# On the maximum gap near the Fermi level, change in volume per atom and maximum atomic spin moment of titanium-doped crystals

Using the unnamed code with r2SCAN, the maximum gap near the Fermi level, change in volume per atom and maximum atomic spin moment were computed for 10 titanium-doped crystals. The table below summarises the results.

```
crystal     crystal structure                      defect  max. gap near the Fermi level (eV)  change in volume (%)  max. spin moment of an atom (μB)
ZnS                  wurtzite  Ti-doped, cell of 36 atoms                               2.006                  1.12                               1.5
YVO4                   I4_1/a  Ti-doped, cell of 24 atoms                               2.928                  0.94                               0.2
MgMnCr4Se8              F-43m  Ti-doped, cell of 28 atoms                               0.320                  0.79                               4.4
MgO                 rock salt  Ti-doped, cell of 54 atoms                               4.923                  0.72                               1.4
Ta3NbN4O4                  Cm  Ti-doped, cell of 48 atoms                               2.120                 -0.45                               0.2
CdGeP2                  I-42d  Ti-doped, cell of 32 atoms                               0.663                 -0.46                               1.3
Li2TaNbO6                  R3  Ti-doped, cell of 40 atoms                               3.826                 -0.51                               0.1
CaWO4                  I4_1/a  Ti-doped, cell of 24 atoms                               3.427                 -1.04                               0.7
CaF2                 fluorite  Ti-doped, cell of 48 atoms                               5.913                 -1.04                               1.6
Y2Si2O7                  C2/m  Ti-doped, cell of 44 atoms                               3.248                 -2.37                               0.7
```

The maximum atomic spin moment ranged from 0.1 μB for Ti-doped Li2TaNbO6 to 4.4 μB for Ti-doped MgMnCr4Se8. Across these crystals, the maximum atomic spin moment varied without any evident pattern with respect to the change in volume per atom. A mean maximum atomic spin moment of 0.5 μB was found for the 6 crystals that contain oxygen, against 2.2 μB for the rest.